Here we summarize WC calculations in GPAW of the volume per atom and shear modulus for 12 crystals that contain zinc.

| crystal | volume per atom (Å³) | shear modulus (GPa) |
|---|---|---|
| ZnTe (zinc blende) | 27.79 | 24.37 |
| ZnTe (wurtzite) | 27.78 | 23.91 |
| LaZn (CsCl type) | 25.15 | 26.57 |
| YZn (CsCl type) | 21.75 | 35.08 |
| HfZn (CsCl type) | 17.35 | 52.07 |
| ZnAu (CsCl type) | 15.48 | 24.94 |
| ZnAg (CsCl type) | 15.21 | 26.26 |
| LiZn (CsCl type) | 14.23 | 17.16 |
| VZn3 (Cu3Au type) | 13.38 | 73.72 |
| ZnO (rock salt) | 9.71 | 70.95 |
| Mg3ZnO4 (Pm-3m) | 9.49 | 110.41 |
| Mg3ZnO4 (P4/mmm) | 9.49 | 109.54 |

As a rule, the volume per atom is smaller where the shear modulus is higher, with some exceptions. The trend does not hold for LaZn and LiZn. With 26.57 GPa against 17.16 GPa, LaZn has the higher shear modulus, and still its volume per atom, at 25.15 Å³, is larger than that of LiZn, at 14.23 Å³. In this table, Mg3ZnO4 (Pm-3m) has the highest shear modulus, at 110.41 GPa, and LiZn the lowest, at 17.16 GPa. For LaZn and ZnAg, the shear modulus hardly differs (26.57 GPa against 26.26 GPa), whereas the volume per atom does (25.15 Å³ against 15.21 Å³).